Calculations were carried out with VASP at the r2SCAN+D3(BJ) level for 6 sheets that contain chlorine. The electron affinity, ionisation energy and band gap obtained are listed below. All structures had been relaxed previously, using PBE+D3(BJ).

| crystal | form | electron affinity (eV) | ionisation energy (eV) | band gap (eV) |
|---|---|---|---|---|
| CdHgCl4 | 2 layers | 4.99 | 8.0 | 3.01 |
| LiBiCl4 | 2 layers | 4.48 | 7.8 | 3.27 |
| CdCl2 | 3 layers | 4.09 | 8.4 | 4.27 |
| ZnCdCl4 | single layer | 3.45 | 8.2 | 4.78 |
| Mg2ZnCl6 | 2 layers | 2.75 | 8.4 | 5.61 |
| MgCl2 | 2 layers | 1.77 | 8.6 | 6.82 |

- The largest electron affinity in the table is found for CdHgCl4 (4.99 eV), and the smallest for MgCl2 (1.77 eV).
- Ranking the crystals by the electron affinity yields precisely the opposite order to ranking them by the band gap.
- A mean electron affinity of 4.18 eV is obtained for the 3 crystals that contain cadmium, compared with 3.00 eV for the rest.